### Density, volume per atom, effective hole mass and effective electron mass of crystals of space group P3m1

We calculated the density, volume per atom, effective hole mass and effective electron mass of 10 crystals of space group P3m1 with r2SCAN+rVV10, using VASP, and the results are collected in the table.

| crystal | density (g/cm³) | volume per atom (Å³) | hole mass (mₑ) | electron mass (mₑ) |
|---|---|---|---|---|
| YAlO3 | 4.55 | 11.968 | 1.302 | 0.405 |
| Al2GaP2N | 3.29 | 16.814 | 0.318 | 0.216 |
| Hf4SeS7 | 6.21 | 22.657 | 0.733 | 0.568 |
| ZnPbS2 | 5.44 | 25.696 | 0.575 | 0.440 |
| Al2SbAs | 4.01 | 25.930 | 0.263 | 0.135 |
| BeCdSeS | 4.64 | 20.813 | 0.435 | 0.190 |
| WMoTe2Se2 | 8.33 | 23.034 | 1.052 | 0.523 |
| LaScO3 | 5.60 | 13.743 | 1.991 | 1.022 |
| Ga2TeSe | 5.25 | 27.371 | 0.236 | 0.130 |
| LiInTe2 | 5.31 | 29.463 | 0.396 | 0.356 |

As a rule, though not a strict one, the crystals with a larger volume per atom are those with a smaller effective hole mass. ZnPbS2 does not fit this tendency: its volume per atom is larger than that of Al2GaP2N (25.696 Å³ against 16.814 Å³), yet its effective hole mass is larger (0.575 mₑ against 0.318 mₑ).